# Results for crystals of space group R-3m: density, minimum direct gap, formation energy and mean nearest-neighbour distance

The table below lists the density, minimum direct gap, formation energy and mean nearest-neighbour distance of 7 crystals of space group R-3m, all calculated with PBEsol in GPAW 26.7.0.

```
crystal     density (g/cm³)  minimum direct gap (eV)  formation energy (eV/atom)  mean nearest-neighbour distance (Å)
CsKH2                   2.8                      2.4                      -0.195                                2.914
Sr2PCl                  3.5                      1.5                      -1.712                                3.020
K4TaAlCl12              2.8                      1.3                      -1.753                                2.511
Rb3Ag3As2               5.2                      1.3                      -0.317                                2.921
CuInS2                  4.5                      1.1                      -0.388                                2.240
ScCuF4                  4.4                      0.8                      -2.767                                2.119
BaP2C                   2.6                      0.6                      -0.032                                2.046
```

- The mean nearest-neighbour distance follows the minimum direct gap fairly well here. In most pairs of crystals, the one with the larger minimum direct gap also has the larger mean nearest-neighbour distance.
- CsKH2 and Sr2PCl are an example that does not fit. Although the minimum direct gap of CsKH2 is larger (2.4 eV, versus 1.5 eV for Sr2PCl), its mean nearest-neighbour distance is smaller (2.914 Å, versus 3.020 Å).
- At one end of the range is Sr2PCl, whose mean nearest-neighbour distance is largest in the table at 3.020 Å, and at the other end is BaP2C, whose mean nearest-neighbour distance is smallest, at 2.046 Å.